We calculated the transverse speed of sound, formation energy, mean nearest-neighbour distance and bulk modulus of 16 crystals of space group I-4 with SevenNet-l3i5+D3(BJ), using SevenNet. The results are collected in the table.

| crystal | transverse speed of sound (km/s) | formation energy (eV/atom) | mean nearest-neighbour distance (Å) | bulk modulus (GPa) |
|---|---|---|---|---|
| Al4GaP5 | 3.90 | -0.56 | 2.35 | 92 |
| BaSrTiSnO6 | 3.71 | -2.77 | 2.14 | 158 |
| ZrHfSiGeO8 | 3.62 | -2.89 | 1.79 | 231 |
| ZrHfGe2O8 | 3.48 | -2.64 | 1.85 | 220 |
| Hf2SiGeO8 | 3.40 | -2.94 | 1.79 | 235 |
| Al4GaAs4P | 2.87 | -0.45 | 2.41 | 77 |
| Zn4SiGeO8 | 2.85 | -1.82 | 1.79 | 125 |
| GaIn4N5 | 2.82 | -0.13 | 2.07 | 140 |
| AlCu2BSe4 | 2.19 | -0.34 | 2.20 | 73 |
| Zn2GePbP4 | 2.14 | -0.06 | 2.38 | 67 |
| GaCu2BSe4 | 2.07 | -0.27 | 2.20 | 70 |
| InCu2BSe4 | 1.91 | -0.23 | 2.23 | 70 |
| AlInCu2Te4 | 1.83 | -0.23 | 2.60 | 54 |
| AlGaAg2S4 | 1.81 | -0.70 | 2.33 | 70 |
| GaIn4Sb5 | 1.51 | -0.05 | 2.74 | 42 |
| ScBiO4 | 1.40 | -1.60 | 1.99 | 10 |

Crystals with a higher bulk modulus mostly had a higher transverse speed of sound as well, though not in every case. An exception to this was found in Hf2SiGeO8 compared with Al4GaP5: 235 GPa against 92 GPa for the bulk modulus, which is higher for Hf2SiGeO8, but 3.40 km/s against 3.90 km/s for the transverse speed of sound, which is lower for Hf2SiGeO8. At the top of the range for transverse speed of sound was Al4GaP5 with 3.90 km/s. At the bottom was ScBiO4 with 1.40 km/s.